We calculated band gaps for 10 crystals that contain zinc. The method was rVV10, and the program was VASP 6.6.1. These calculations start from structures already relaxed with PBE. The formula of each crystal fixes its mean atomic mass. The calculations play no part in it.

| crystal | structure | band gap (eV) | mean atomic mass (u) |
|---|---|---|---|
| ZnSiO3 | C2/m | 2.561 | 28.3 |
| ZnCdO2 | P3m1 | 0.000 | 52.4 |
| Mg2ZnCdO4 | Cm | 1.247 | 36.3 |
| ZnGeN2 | R3m | 0.000 | 41.5 |
| MgZnO2 | P3m1 | 1.273 | 30.4 |
| ZnCdGe2O4 | Cm | 0.969 | 48.4 |
| Zn2PdPt | P4/mmm | 0.000 | 108.1 |
| ZnGeO3 | C2/m | 1.163 | 37.2 |
| ZnCuO2 | P3m1 | 0.000 | 40.2 |
| Zn2FePd | P4/mmm | 0.000 | 73.3 |

- Crystals with a larger band gap mostly have a lower mean atomic mass.
- ZnCdGe2O4 and ZnCuO2 go against the tendency. The band gap is larger for ZnCdGe2O4, at 0.969 eV against 0.000 eV. Its mean atomic mass is still higher, at 48.4 u against 40.2 u.
- The mean band gap is 1.030 eV among the 7 crystals that contain oxygen. It is 0.000 eV among the others.